## Elastic constant C44 and Drude plasma energy for a set of crystals of space group P4mm that contain rhodium

Here are 9 crystals of space group P4mm that contain rhodium with their elastic constant C44 and Drude plasma energy, all calculated with PBEsol in the unnamed plane-wave code.

```
crystal    C44 (GPa)  Drude plasma energy (eV)
TaAlCoRh         129                      5.31
TaAl3Rh2         127                      2.80
NbAlCoRh         127                      5.35
Al3NiRhRu        117                      4.37
TiTaAlRh         114                      3.56
TaAlRhRu         112                      5.02
Al3NiPtRh        111                      5.41
NbGaRhRu         102                      4.77
TiAlCoRh          89                      3.29
```

- Of all the crystals here, TaAlCoRh comes out with the highest elastic constant C44 (129 GPa), while TiAlCoRh has the lowest (89 GPa).
- In this table, the Drude plasma energy does not follow the elastic constant C44 in any clear way.
- The mean elastic constant C44 is 120 GPa among the crystals that contain tantalum (there are 4) and 109 GPa among the others.